**Worked example: the minimum direct gap, ionisation energy and electron affinity of films that contain lead**

Here we look at 13 films that contain lead. Their minimum direct gap, ionisation energy and electron affinity, as listed below, are results of calculations with HSE06@PBE, performed in GPAW. All structures had been relaxed beforehand, using PBEsol.

| crystal | crystal structure | film | minimum direct gap (eV) | ionisation energy (eV) | electron affinity (eV) |
|---|---|---|---|---|---|
| Ba3Pb2S5(110) | – | 11 Å, Pb at the surface | 1.32 | 5.7 | 4.4 |
| PbGeO3(001) | C2/m | 13.4 Å | 2.31 | 6.2 | 4.0 |
| MoPbO4(001) | I4_1/a | 12.0 Å | 3.92 | 7.8 | 3.9 |
| Sn2PbSe3(001) | – | 9 Å, Sn at the surface | 0.65 | 4.4 | 3.8 |
| PbSe(001) | – | 9 Å, Pb at the surface | 1.13 | 4.6 | 3.5 |
| Pb5TeS4(110) | I4/m | 20.1 Å | 1.03 | 4.5 | 3.5 |
| Pb2P2S7(001) | C2 | 7.3 Å | 3.17 | 6.4 | 3.5 |
| Sn2PbO3(010) | P2_1/m | 5.9 Å | 2.21 | 5.0 | 3.4 |
| MgPbSeS(11-20) | R3m | 8.0 Å | 2.51 | 5.5 | 3.1 |
| Pb2SeS(100) | P4/nmm | 4.3 Å | 2.38 | 5.3 | 3.0 |
| BaPbS2(11-20) | R-3m | 6.5 Å | 1.24 | 4.0 | 2.7 |
| BaSnPbO4(001) | – | 13 Å, Pb at the surface | 4.14 | 6.2 | 2.5 |
| PbCO3(010) | Pnma | 5.2 Å | 5.54 | 7.9 | 2.4 |

Among these crystals, the ionisation energy is highest for PbCO3(010) and lowest for BaPbS2(11-20), with values of 7.9 eV and 4.0 eV respectively. Broadly speaking, the ionisation energy increases with the minimum direct gap in this set, so that a larger minimum direct gap generally means a higher ionisation energy. The trend does not hold for MgPbSeS(11-20) and PbGeO3(001). Although the minimum direct gap of MgPbSeS(11-20) is larger (2.51 eV compared with 2.31 eV), its ionisation energy of 5.5 eV is lower than the 6.2 eV of PbGeO3(001). It is useful to divide the table into two groups. For the 5 crystals that contain oxygen, the mean ionisation energy is 6.6 eV. For the other crystals it is 5.0 eV.